Calculated with PBE in SIESTA: densities of states near the Fermi level of 6 crystals of three elements. Before these calculations, all structures had been relaxed with PBEsol. Mean atomic mass is a property of the formula, not a result of these runs.

```
crystal    structure  mean atomic mass (u)  DOS within 0.2 eV of the Fermi level (states/eV per atom)
NbWO5           I4mm                  51.0                                                        0.3
NiPdGe2       P2_1/m                  77.6                                                        0.3
BaIr2P2       I4/mmm                 116.7                                                        0.5
Pt5Si3Ge2     P4/mmm                 120.5                                                        0.4
Ag3Ir3Sb2       P4mm                 143.0                                                        0.5
PdPt3Mo2        Pmm2                 147.3                                                        0.6
```

The table shows a tendency: a higher density of states near the Fermi level goes mostly with a higher mean atomic mass. The tendency does not always hold. For BaIr2P2, the density of states near the Fermi level is higher than for Pt5Si3Ge2 (0.5 states/eV per atom against 0.4 states/eV per atom), and still its mean atomic mass is lower (116.7 u against 120.5 u).